Calculated maximum atomic spin moment and band gap of single layers

The following table holds calculated values. It gives the maximum atomic spin moment and band gap for 9 single layers. The calculations used LDA in PySCF. The structures used here were not relaxed with the same method. Their relaxation had been done with PBEsol.

| crystal | max. spin moment of an atom (μB) | band gap (eV) |
|---|---|---|
| MnBi2S4 | 4.62 | 0.78 |
| LaNdTe6 | 3.51 | 0.00 |
| TiCrBr6 | 3.38 | 0.00 |
| LaNdSe6 | 3.34 | 0.00 |
| CrAlBr6 | 3.17 | 1.64 |
| CrGaBr6 | 3.14 | 1.52 |
| Mn2AsPTe6 | 2.49 | 0.00 |
| Mn2AsPS6 | 2.17 | 0.17 |
| YVS6 | 0.87 | 0.00 |

The maximum atomic spin moment ranges from 0.87 μB for YVS6 to 4.62 μB for MnBi2S4. No clear link between the band gap and the maximum atomic spin moment appears in this table.